Calculated ionisation energy, mean nearest-neighbour distance, surface energy and band gap of films with (100) faces

Below are 15 films with (100) faces with their ionisation energy, mean nearest-neighbour distance, surface energy and band gap. The values come from PBE calculations run in the unnamed code.

| crystal | crystal structure | film | ionisation energy (eV) | mean nearest-neighbour distance (Å) | surface energy (J/m²) | band gap (eV) |
|---|---|---|---|---|---|---|
| Sc2GeTe3Se(100) | Imm2 | 5.8 Å | 4.93 | 2.7056 | 0.091 | 0.86 |
| ZnHg2TeS2(100) | Imm2 | 4.3 Å | 5.54 | 2.4142 | 0.107 | 1.61 |
| Sc4Se2SO3(100) | C2 | 4.4 Å | 5.41 | 2.1696 | 0.251 | 1.77 |
| AlIn2As2N(100) | Imm2 | 3.8 Å | 4.91 | 2.2458 | 0.341 | 0.73 |
| AlGaO3(100) | C2/m | 6.0 Å | 7.16 | 1.8247 | 0.384 | 3.07 |
| PbSbClO2(100) | Cmcm | 11.4 Å | 6.10 | 2.3108 | 0.418 | 1.86 |
| TaVO5(100) | Pmn2_1 | 3.8 Å | 6.95 | 1.7600 | 0.447 | 2.23 |
| Sr2NiMoO6(100) | I4/m | 5.6 Å | 4.21 | 1.9561 | 0.712 | 0.67 |
| Ca4P2O(100) | I4/mmm | 11.3 Å | 2.93 | 2.5183 | 0.883 | 0.23 |
| Sr2ZrHfO6(100) | I4/m | 8.7 Å | 5.82 | 2.1269 | 1.107 | 3.60 |
| Al2O3(100) | Pbcn | 14.2 Å | 6.10 | 1.8540 | 1.293 | 4.03 |
| Mg2SnO4(100) | Pbam | 5.2 Å | 6.60 | 1.9681 | 1.415 | 2.04 |
| LiSiNO(100) | Pca2_1 | 7.9 Å | 5.99 | 1.6958 | 1.506 | 3.50 |
| HfO2(100) | P4_2/nmc | 5.4 Å | 4.85 | 2.0663 | 1.697 | 2.61 |
| Al2BN3(100) | Cmc2_1 | 4.5 Å | 4.51 | 1.6895 | 2.649 | 1.73 |

At one end of the band gap column stands Al2O3(100) with 4.03 eV. At the other end stands Ca4P2O(100) with 0.23 eV. Where the ionisation energy is higher, the band gap is mostly larger too. ZnHg2TeS2(100) and HfO2(100) go against this. Although ZnHg2TeS2(100) has the higher ionisation energy of the two (5.54 eV and 4.85 eV), its band gap of 1.61 eV is smaller than the 2.61 eV of HfO2(100). TaVO5(100) and Sr2ZrHfO6(100) form a further exception. For TaVO5(100) the ionisation energy is 6.95 eV and for Sr2ZrHfO6(100) it is 5.82 eV, so TaVO5(100) has the higher ionisation energy. Even so, the band gap of TaVO5(100), 2.23 eV, is smaller than that of Sr2ZrHfO6(100), 3.60 eV.